Calculated mean nearest-neighbour distance, density and density of states near the Fermi level for crystals that contain silicon

Listed below are 16 crystals that contain silicon together with their mean nearest-neighbour distance, density and density of states near the Fermi level, each obtained from a PBEsol calculation in GPAW.

| crystal | structure | mean nearest-neighbour distance (Å) | density (g/cm³) | DOS within 0.2 eV of the Fermi level (states/eV per atom) |
|---|---|---|---|---|
| Ca2Si | P6_3/mmc | 3.0712 | 2.371 | 0.091 |
| Si5C | P3m1 | 2.1271 | 2.539 | 0.131 |
| Al3Si2 | Immm | 2.6398 | 2.979 | 0.418 |
| NbSi3C4 | P3m1 | 1.9266 | 4.162 | 0.325 |
| VMnSi4 | C2/m | 2.4813 | 5.061 | 0.351 |
| ZrTiSi2 | Pmn2_1 | 2.5260 | 5.090 | 0.290 |
| SrCo2Si2 | I4/mmm | 2.4338 | 5.434 | 0.451 |
| VMoSi3Ge | Amm2 | 2.5921 | 6.272 | 0.363 |
| NiSi | Pmmn | 2.3408 | 6.345 | 0.274 |
| V6SiGe | P-6m2 | 2.5594 | 6.423 | 1.256 |
| CoNiSi2 | Pmm2 | 2.3430 | 6.462 | 0.394 |
| TaSiGe2 | P3m1 | 2.4482 | 6.557 | 0.778 |
| RuSi2 | I4/mmm | 2.4996 | 6.693 | 0.616 |
| ZrHf3Si2Ge2 | Pm | 2.5983 | 9.883 | 0.263 |
| Pd6Si2Ge | P-6 | 2.4771 | 9.965 | 0.232 |
| Ir4SiGe | P-6m2 | 2.5100 | 17.339 | 0.485 |

The mean nearest-neighbour distance ranges from 1.9266 Å for NbSi3C4 up to 3.0712 Å for Ca2Si. The mean nearest-neighbour distance and the density of states near the Fermi level do not appear to be related in any consistent way here. Comparing V6SiGe with ZrHf3Si2Ge2 shows that similar mean nearest-neighbour distances (2.5594 Å, 2.5983 Å) can coexist with quite different densities of states near the Fermi level (1.256 states/eV per atom, 0.263 states/eV per atom).